# Point defects in crystals that contain antimony and their maximum atomic spin moment and change in volume per atom

I ran PBEsol calculations in the unnamed plane-wave code for 11 point defects in crystals that contain antimony. The table gives their maximum atomic spin moment and change in volume per atom.

| crystal | crystal structure | defect | max. spin moment of an atom (μB) | change in volume (%) |
|---|---|---|---|---|
| DyNiSb | half-Heusler | 25% Hf | 4.69 | −2.37 |
| CsMnSb | P4/nmm | Bi-doped, cell of 24 atoms | 3.80 | 0.72 |
| MnCuSb | I-4m2 | Cd-doped, cell of 24 atoms | 3.76 | −0.75 |
| MnCrSb2 | Pnnm | 12.5% V | 2.95 | 0.45 |
| CoSbS | Pmn2_1 | Mn-doped, cell of 24 atoms | 1.32 | 0.30 |
| GaSb | zinc blende | 6.25% Ta | 1.01 | 0.88 |
| FeSb3 | Im-3 | Ag-doped, cell of 32 atoms | 0.93 | 1.75 |
| GaAlSb2 | I-42d | Ti-doped, cell of 40 atoms | 0.80 | 0.36 |
| AlGaSbP | Cm | Ni-doped, −1.5% biaxial strain in the (10-10) plane, cell of 36 atoms | 0.42 | −1.49 |
| Mg2InSbN4 | Pmn2_1 | Au-doped, cell of 32 atoms | 0.20 | 1.22 |
| SrCaSb | I4/mmm | Si-doped, cell of 30 atoms | 0.03 | −1.37 |

Sorting by maximum atomic spin moment doesn't bring the change in volume per atom into any clear order. Ag-doped FeSb3 has the largest change in volume per atom in the table, at 1.75 %. DyNiSb with 25% Hf has the smallest, at −2.37 %.